### Calculated change in volume per atom and distance to the site's neighbours of point defects in crystals that contain mercury

This table gives change in volume per atom and distance to the site's neighbours for 10 point defects in crystals that contain mercury. The values are not measured. They were calculated with PBEsol, using VASP.

```
crystal    crystal structure                      defect  change in volume (%)  mean distance to neighbours (Å)
HgTe             zinc blende  Bi-doped, cell of 32 atoms                   2.3                             3.03
Cd2Hg5Te7                R3m                      20% In                   2.4                             2.88
HgS              zinc blende  Te-doped, cell of 32 atoms                   2.0                             2.77
HgPt3             Cu3Au type  Zn-doped, cell of 32 atoms                  -1.1                             2.77
MgHg4Te5               I-4m2                      10% Sb                  -0.5                             2.74
CdHg2Te3                P3m1  Sb-doped, cell of 24 atoms                  -0.5                             2.73
CdHgSeS                  R3m  As-doped, cell of 28 atoms                  -0.2                             2.56
Hg8Se3S5                P3m1                    6.67% As                   0.3                             2.54
HgCdSe2                 P3m1  Zn-doped, cell of 32 atoms                  -1.4                             2.49
Cd2HgSeS2               P3m1  Mn-doped, cell of 24 atoms                  -1.6                             2.43
```

Of all crystals in the table, Bi-doped HgTe has the largest distance to the site's neighbours and Mn-doped Cd2HgSeS2 the smallest. The distance to the site's neighbours and the change in volume per atom tend to rise together: a larger distance to the site's neighbours usually goes with a larger change in volume per atom. Compare Zn-doped HgPt3 and Hg8Se3S5 with 6.67% As. Zn-doped HgPt3 has the larger distance to the site's neighbours, 2.77 Å against 2.54 Å. Its change in volume per atom, however, is smaller: -1.1 % against 0.3 %. The mean distance to the site's neighbours is 2.50 Å for the 4 crystals that contain selenium and 2.82 Å for the crystals that do not.